**Results for crystals of space group Pm that contain sulfur: band gaps**

Calculations with PBE, carried out in GPAW with local orbitals, provided the band gaps of the 8 crystals of space group Pm that contain sulfur given in the table. Unlike the other columns, the mean atomic mass is not obtained from the calculations but from the formula of each crystal.

```
crystal       mean atomic mass (u)  band gap (eV)
Mg4TeSeS2                    45.99          1.855
Zn8SeS7                      51.65          1.782
Mg2Zn2TeSeS2                 56.26          1.027
Cu4AgAs3S4                   59.59          0.000
Zn4TeSeS2                    66.53          0.885
ZnCd3Se2S2                   78.08          0.624
ZnCd3TeSeS2                  84.16          0.000
ZnCd3Te2S2                   90.24          0.000
```

In general, a larger band gap is accompanied by a lower mean atomic mass. Counter to this tendency, the mean atomic mass of ZnCd3Se2S2 (78.08 u) is higher than that of Cu4AgAs3S4 (59.59 u), even though the band gap of ZnCd3Se2S2 is larger (0.624 eV vs 0.000 eV).